Maximum zone-centre phonon frequency without LO shift, minimum optical phonon frequency and minimum direct gap for a set of crystals that contain oxygen

The table lists maximum zone-centre phonon frequency without LO shift, minimum optical phonon frequency and minimum direct gap for 15 crystals that contain oxygen. All values were calculated with PBEsol in the unnamed plane-wave code.

```
crystal    structure  max. phonon at Γ, no LO shift (cm⁻¹)  min. optical phonon at Γ (cm⁻¹)  minimum direct gap (eV)
GeO2            Pbcn                                783.68                           189.13                     1.90
Ga2O3            R3m                                699.07                           125.73                     1.94
Zr2SiGeO8      I-4m2                                956.64                           113.20                     4.86
SrMg2O3         Immm                                557.34                           104.41                     3.30
Ca2SnO4         Pbam                                599.79                           103.88                     2.89
LaTaSi2O8      I-4m2                               1028.76                            88.93                     3.20
SnO2            C2/m                                855.42                            84.14                     1.14
CrSbO3           R3c                                683.19                            84.00                     1.44
MgZn2O3       Cmc2_1                                586.32                            77.82                     1.34
ZnO           P6_3mc                                541.07                            47.33                     0.63
HfMoO5          C2/m                                949.87                            46.94                     1.93
Li2YInO4       I-4m2                                516.53                            45.95                     3.00
ZrTiPb2O6       Pmm2                                714.40                            16.08                     2.31
K3NaTe2O8      P-3m1                                818.10                           -50.04                     2.57
Na4TiP2O9       Cmme                               1157.04                          -100.60                     2.96
```

The largest minimum direct gap is found for Zr2SiGeO8 (4.86 eV), the smallest for ZnO (0.63 eV). The maximum zone-centre phonon frequency without LO shift and the minimum direct gap vary independently of each other in this set, as far as can be seen.

Imaginary phonon frequencies are entered as negative numbers. Where one appears, the structure is not stable in this form.